Calculations with SevenNet-0+D3(BJ) in SevenNet provided the change in volume per atom and distance to the site's neighbours of the 17 point defects in crystals that contain sulfur collected in the following table.

```
crystal      crystal structure                                                                defect  change in volume (%)  mean distance to neighbours (Å)
WMoS4                    P-6m2                                            In-doped, cell of 24 atoms                   5.7                             2.51
TiSnSeS3                  P3m1                                            Sb-doped, cell of 24 atoms                   1.2                             2.86
Mo2SeS3                   P3m1                                            Br-doped, cell of 24 atoms                   2.3                             2.59
WMo3S8                    Pmm2                                            Sb-doped, cell of 24 atoms                   1.7                             2.70
SiS2                    P2_1/c                                                                25% In                   2.5                             2.49
Hf2SeS3                   P3m1                                            Sb-doped, cell of 24 atoms                   5.6                             2.90
GeS2                  P4_2/nmc                                            In-doped, cell of 54 atoms                   1.4                             2.47
Ga8Se5S3                  P3m1                                             P-doped, cell of 48 atoms                   0.0                             2.36
ZnS                zinc blende                                                              6.25% Au                   0.9                             2.41
Li3PS4                    Fmm2  Si-doped, −0.75% biaxial strain in the (110) plane, cell of 32 atoms                   0.8                             2.13
Bi3Te2S                  P-3m1                                                                25% Se                  -2.1                             3.08
Ga3InSe3S                 P3m1                                                              16.7% Cl                  -1.6                             2.78
Mo4Te3Se2S3                 Cm                                                               12.5% P                  -0.6                             2.44
ZrHfS4                    C2/m                                                                25% Bi                   2.0                             2.70
Zn2SeS                   P-4m2                       25% Al, +0.5% biaxial strain in the (001) plane                   1.0                             2.34
HfSeS                     P3m1                                            As-doped, cell of 27 atoms                   1.1                             2.66
Hf2SnS6                  P-3m1                                            Br-doped, cell of 36 atoms                   0.2                             2.73
```

Within this table, the change in volume per atom and the distance to the site's neighbours show no clear relation to each other.